## Calculated degree of spin polarisation near the Fermi level, volume per atom and density of states near the Fermi level of crystals that contain titanium

We consider 11 crystals that contain titanium. For each of them, degree of spin polarisation near the Fermi level, volume per atom and density of states near the Fermi level were calculated with PBE, using Quantum ESPRESSO 7.5.

```
crystal,structure,degree of spin polarisation (%),volume per atom (Å³),DOS within 0.2 eV of the Fermi level (states/eV per atom)
LaTiAl2O6,P4/mmm,100,10.3,0.19
TiV4CN4,P3m1,7,9.0,0.45
LaTiO3,P3m1,99,13.5,0.46
La2TiVO6,P4/mmm,25,12.2,0.47
YTiO3,P6_3/mmc,54,12.9,0.51
TiFeNi3Pt3,P-4m2,67,13.4,0.53
TiFeAs,P-62m,23,13.9,0.62
MgTiCu2,P4/mmm,23,15.2,0.66
Ti2TaCo3Ge3,Amm2,4,13.9,0.76
TiAlSb2,P-4m2,92,31.0,0.93
TiCo3,Cu3Au type,83,11.7,1.09
```

Sorting by the density of states near the Fermi level does not put the degree of spin polarisation near the Fermi level in any clear order. The two quantities appear unrelated here.

Measured volumes are usually slightly smaller than those from PBE. So the calculated densities are slightly too low.